Crystals of three elements: density and net spin moment per atom

Below are the density and net spin moment per atom of 9 crystals of three elements, each obtained from a PBE calculation in VASP. With PBE, expect slightly larger volumes than measured and correspondingly slightly lower densities.

| crystal | structure | density (g/cm³) | net moment per atom (μB) |
|---|---|---|---|
| MnCuSe2 | R-3m | 6.34 | 1.00 |
| EuTiO3 | cubic perovskite | 6.79 | 1.37 |
| FeCo2Se4 | C2/m | 6.98 | 0.33 |
| FeNiB | Amm2 | 7.80 | 0.65 |
| HfCoO3 | R-3 | 8.15 | 0.60 |
| ScHfCo2 | Heusler | 9.12 | 0.28 |
| Nb2Co3Ag | R-3m | 9.13 | 0.79 |
| Co3Cu2Pd | P3m1 | 9.34 | 0.89 |
| MnPtP | P-62m | 10.86 | 1.05 |

Range of the density: from 6.34 g/cm³ for MnCuSe2 to 10.86 g/cm³ for MnPtP. No clear relation between the net spin moment per atom and the density is seen in this table.